The following values are calculated, not measured: gap between filled and empty levels and defect formation energy for 6 point defects in crystals that contain aluminium, obtained with PBE in SIESTA.

\begin{tabular}{lrrrr}
\hline
crystal & crystal structure & defect & gap between filled and empty levels (eV) & defect formation energy (eV) \\
\hline
Al3InN4 & P3m1 & Al-on-In antisite, cell of 32 atoms & 1.96 & -3.780 \\
ScAlO3 & R3c & Sc-on-Al antisite, cell of 40 atoms & 4.46 & -0.931 \\
Al2AsP & R3m & P-on-As antisite, cell of 52 atoms & 1.44 & -0.323 \\
AlGaIn2N4 & Pm & N vacancy (site 3 of 4), cell of 31 atoms & 0.00 & 2.652 \\
Al2PN & P3m1 & Al-on-P antisite, cell of 36 atoms & 0.00 & 3.465 \\
Al5GaN6 & Cm & N vacancy (site 3 of 6), cell of 35 atoms & 0.00 & 6.266 \\
\hline
\end{tabular}

As a rule, though not without exceptions, a larger gap between filled and empty levels goes together with a lower defect formation energy in this table. This does not hold for the Sc-on-Al antisite in ScAlO3 and the Al-on-In antisite in Al3InN4. Although the gap between filled and empty levels of the Sc-on-Al antisite in ScAlO3 is larger (4.46 eV compared with 1.96 eV), its defect formation energy is higher (−0.931 eV compared with −3.780 eV).

The defects are neutral, and their energies refer to atoms exchanged with the pure elements.